# Density of states near the Fermi level and Fermi velocity in crystals that contain carbon

Here we look at 8 crystals that contain carbon. The table shows their density of states near the Fermi level and Fermi velocity. We calculated these values with revPBE, using Elk. All structures had been relaxed in advance. That relaxation used PBEsol, a different method. One column is different from the others. The mean atomic mass comes from the formula, not from the calculations.

| crystal | mean atomic mass (u) | DOS within 0.2 eV of the Fermi level (states/eV per atom) | mean Fermi velocity (×10⁵ m/s) |
|---|---|---|---|
| Zr2PC (P4/mmm) | 56.4 | 0.3 | 7.091 |
| Zr2CN (P4/mmm) | 52.1 | 0.2 | 8.054 |
| ZrWC2 (P-6m2) | 74.8 | 0.6 | 3.060 |
| HfVCN (R3m) | 63.9 | 0.4 | 4.053 |
| TiWC (P3m1) | 81.2 | 0.3 | 2.249 |
| ZrC (rock salt) | 51.6 | 0.2 | 5.647 |
| HfWC (P3m1) | 124.8 | 0.3 | 2.278 |
| Zr2BC (P4/mmm) | 51.3 | 0.4 | 6.840 |

Now compare the Fermi velocity with the mean atomic mass. Crystals with a higher Fermi velocity mostly have a lower mean atomic mass. This is a tendency, not a strict rule. The trend has exceptions, and Zr2PC and ZrC are one example. Zr2PC has a higher Fermi velocity than ZrC (7.091 ×10⁵ m/s versus 5.647 ×10⁵ m/s). Still, the mean atomic mass of Zr2PC is higher (56.4 u versus 51.6 u). Zr2CN and Zr2BC give a further exception. Look first at the Fermi velocity. Zr2CN has 8.054 ×10⁵ m/s, and Zr2BC has 6.840 ×10⁵ m/s. Now look at the mean atomic mass. Zr2CN has 52.1 u, and Zr2BC has 51.3 u. So the mean atomic mass of Zr2CN is higher, even though its Fermi velocity is higher.